## Crystals that contain tungsten: basal-plane phonon-limited resistivity at 300 K and Drude plasma energy

Here we have 13 crystals that contain tungsten, and for each one the basal-plane phonon-limited resistivity at 300 K and Drude plasma energy were calculated with r2SCAN, using the unnamed plane-wave code.

```
crystal  structure  basal-plane phonon-limited resistivity at 300 K (μΩ cm)  Drude plasma energy (eV)
TaWSi4      P4/mmm                                                     11.3                     3.938
TiTaAlW       P4mm                                                     45.0                     3.034
NbWMo2      P4/mmm                                                      4.1                     7.563
Ti2AlW      P4/mmm                                                     21.8                     4.124
WMoC          P3m1                                                     17.2                     6.795
Ta3W2       I4/mmm                                                      9.0                     7.133
TiNbAlW       P4mm                                                     48.3                     2.706
TiW2N3       P-6m2                                                     35.9                     4.172
TiAlW2      P4/mmm                                                     33.3                     4.928
TiTaW2      P4/mmm                                                     14.3                     7.944
Nb2W        I4/mmm                                                     10.8                     7.536
WMo2         P-3m1                                                      5.6                     7.896
TaW2     CdI2 type                                                      4.3                     7.165
```

If you sort by basal-plane phonon-limited resistivity at 300 K, the Drude plasma energies tend to drop as you go, so a higher basal-plane phonon-limited resistivity at 300 K mostly goes with a lower Drude plasma energy. An exception is TiTaW2: its basal-plane phonon-limited resistivity at 300 K is higher than that of TaW2 (14.3 μΩ cm against 4.3 μΩ cm), yet its Drude plasma energy is higher (7.944 eV against 7.165 eV).